# Work function and density of states near the Fermi level of films that contain platinum

Below are work function and density of states near the Fermi level for 9 films that contain platinum. The values come from optB88-vdW calculations run in CP2K 2026.2. All crystals were relaxed with PBEsol first.

```
crystal        crystal structure                    film  work function (eV)  DOS within 0.2 eV of the Fermi level (states/eV per atom)
Pt2Mo(001)                  Immm                   4.1 Å                5.86                                                      1.943
Pd2Pt(0001)                P-3m1                  20.2 Å                5.55                                                      1.872
ZnPt3(111)            Cu3Au type                   8.9 Å                5.40                                                      0.911
Ni3PtSi4(001)                  –  9 Å, Pt at the surface                5.07                                                      0.326
Pt2Ge3(100)                 Pnma                   8.2 Å                4.98                                                      0.573
Pt2SiGe(010)              P2_1/m                   5.5 Å                4.95                                                      0.470
AlGaPt2(110)                   –  9 Å, Ga at the surface                4.90                                                      0.442
PtSi(001)                   Pnma                  11.8 Å                4.87                                                      0.278
PtAs2(001)                  C2/m                  22.1 Å                4.69                                                      0.388
```

Mostly, the density of states near the Fermi level is higher in crystals whose work function is larger. Against the trend, Ni3PtSi4(001) has a larger work function than Pt2SiGe(010), 5.07 eV against 4.95 eV, and a density of states near the Fermi level that is lower, 0.326 states/eV per atom against 0.470 states/eV per atom. 1.943 states/eV per atom for Pt2Mo(001) is the highest density of states near the Fermi level listed. The lowest is 0.278 states/eV per atom, for PtSi(001).